## Crystals that contain beryllium: bulk modulus, density and Debye temperature

The table below lists the bulk modulus, density and Debye temperature of 13 crystals that contain beryllium, all calculated with PBEsol in VASP.

| crystal | structure | bulk modulus (GPa) | density (g/cm³) | elastic Debye temperature (K) |
|---|---|---|---|---|
| BeFeNiSi | F-43m | 233 | 6.6 | 662 |
| BeRh | CsCl type | 229 | 8.9 | 545 |
| BeO | wurtzite | 217 | 3.0 | 1237 |
| ZnBe2Cu3 | P-3m1 | 148 | 7.2 | 434 |
| BeSe | rock salt | 94 | 5.0 | 511 |
| BaBe2P2 | I4/mmm | 72 | 4.1 | 447 |
| BeAuSb | P6_3mc | 72 | 9.3 | 201 |
| Zn3BeSe4 | P-43m | 68 | 5.2 | 306 |
| ZnBeTeS | R3m | 63 | 4.7 | 314 |
| ZnBeTeSe | R3m | 62 | 5.2 | 300 |
| ZnBeCdTe3 | P3m1 | 49 | 5.6 | 216 |
| Mg3Be | P6_3/mmc | 49 | 1.9 | 466 |
| K4BeP2 | R-3m | 19 | 1.7 | 239 |

As a rule, bulk modulus and Debye temperature move together in this table. A higher bulk modulus tends to come with a higher Debye temperature, though not in every case. Compare BeAuSb and Mg3Be. BeAuSb has the higher bulk modulus, 72 GPa against 49 GPa. But its Debye temperature, 201 K, is lower than the 466 K of Mg3Be. Of all the crystals listed, BeO has the highest Debye temperature, 1237 K, while BeAuSb has the lowest, 201 K.